## Comparison of point defects in crystals that contain carbon by change in volume per atom and distance to the site's neighbours

Here you will find 9 point defects in crystals that contain carbon with their change in volume per atom and distance to the site's neighbours, each value calculated using PBEsol as implemented in the unnamed plane-wave code.

| crystal | crystal structure | defect | change in volume (%) | mean distance to neighbours (Å) |
|---|---|---|---|---|
| B4C | R-3m | Ga-doped, cell of 60 atoms | 1.330 | 1.8304 |
| SiC | zinc blende | Pt-doped, cell of 32 atoms | 1.702 | 2.0451 |
| VC | rock salt | 25% Ti | 3.069 | 2.0793 |
| Ti3C2F | P-4m2 | 25% N | −1.652 | 2.1558 |
| V2W2MoC3N2 | Cm | 11.1% S | 2.814 | 2.2593 |
| ZrHfCO | R3m | N-doped, cell of 28 atoms | −0.135 | 2.3050 |
| Hf5NbC6 | P-3m1 | Sn-doped, cell of 48 atoms | 0.837 | 2.3132 |
| Ti2Ta2VC5 | R-3m | 16.7% Pb | 2.642 | 2.3233 |
| Hf2CN | R-3m | 6.25% P | 1.409 | 2.4255 |

At 2.4255 Å, Hf2CN with 6.25% P tops the table in distance to the site's neighbours, while Ga-doped B4C sits at the bottom with 1.8304 Å. There is no clear trend linking the change in volume per atom to the distance to the site's neighbours in this set. If you separate out the 3 crystals that contain hafnium, their mean distance to the site's neighbours comes to 2.3479 Å. The remaining crystals have a mean of 2.1155 Å.